Values of density of states near the Fermi level and mean nearest-neighbour distance obtained for crystals that contain rhodium

For 9 crystals that contain rhodium, the density of states near the Fermi level and mean nearest-neighbour distance were calculated with LDA using SIESTA 5.4.2, and the results are given in the following table. Unlike the other columns, the mean atomic mass was taken from the formula rather than calculated.

| crystal | mean atomic mass (u) | DOS within 0.2 eV of the Fermi level (states/eV per atom) | mean nearest-neighbour distance (Å) |
|---|---|---|---|
| RhRu (P3m1) | 102 | 1.0 | 2.621 |
| Zr3Al3PdRh2 (P-62m) | 74 | 0.5 | 2.634 |
| TaRh (P4/mmm) | 142 | 0.7 | 2.751 |
| RhRu (P4/nmm) | 102 | 1.0 | 2.643 |
| TaCoRhRu (Pmmm) | 111 | 0.9 | 2.637 |
| Al4CuRh (C2/m) | 46 | 0.3 | 2.587 |
| Al2RhRu (P4/mmm) | 64 | 0.4 | 2.558 |
| AlRh (NiAs type) | 65 | 0.6 | 2.547 |
| Pt3Rh (P4/mmm) | 172 | 1.9 | 2.700 |

The table showed a tendency for the density of states near the Fermi level to be higher in crystals where the mean atomic mass was higher. Compared with RhRu (P3m1), TaRh had a higher mean atomic mass, 142 u against 102 u, and yet a lower density of states near the Fermi level, 0.7 states/eV per atom against 1.0 states/eV per atom, contrary to the tendency.

Averaged over the 4 crystals that contain aluminium, the density of states near the Fermi level was 0.5 states/eV per atom, and over the remaining ones 1.1 states/eV per atom. Of the crystals in the table, Pt3Rh had the highest density of states near the Fermi level, at 1.9 states/eV per atom, and Al4CuRh the lowest, at 0.3 states/eV per atom.